Sheets that contain molybdenum with their computed effective hole mass and electron affinity

For 11 sheets that contain molybdenum, the table gives the effective hole mass and electron affinity. These are calculated values, obtained with PBE+D3(BJ) in VASP.

| crystal | form | hole mass (mₑ) | electron affinity (eV) |
|---|---|---|---|
| W3MoS8 | single layer | 0.454 | 3.883 |
| W2MoSe2S4 | single layer | 0.506 | 3.746 |
| WMo2Se2S4 | single layer | 0.555 | 3.852 |
| WMoTe4 | single layer | 0.555 | 3.579 |
| WMo2Se4S2 | single layer | 0.577 | 3.749 |
| WMoO4 | single layer | 0.777 | 5.402 |
| WMoS4 | 2 layers | 0.940 | 4.094 |
| WMoSe4 | 3 layers | 0.941 | 3.928 |
| MoSe2 | 2 layers | 1.305 | 3.946 |
| Mo2TeS3 | 2 layers | 1.956 | 4.761 |
| ZrMo2O8 | 2 layers | 5.287 | 5.640 |

Looking down the table, you will see that a larger electron affinity mostly comes with a larger effective hole mass, although not in every case. MoSe2 runs against this trend. Its effective hole mass is larger than that of WMoO4 (1.305 mₑ against 0.777 mₑ), yet its electron affinity is smaller (3.946 eV against 5.402 eV).

Of all entries, ZrMo2O8 has the largest effective hole mass (5.287 mₑ) and W3MoS8 has the smallest effective hole mass (0.454 mₑ). A mean effective hole mass of 0.663 mₑ is found for the 8 crystals that contain tungsten, against 2.849 mₑ for the remaining ones.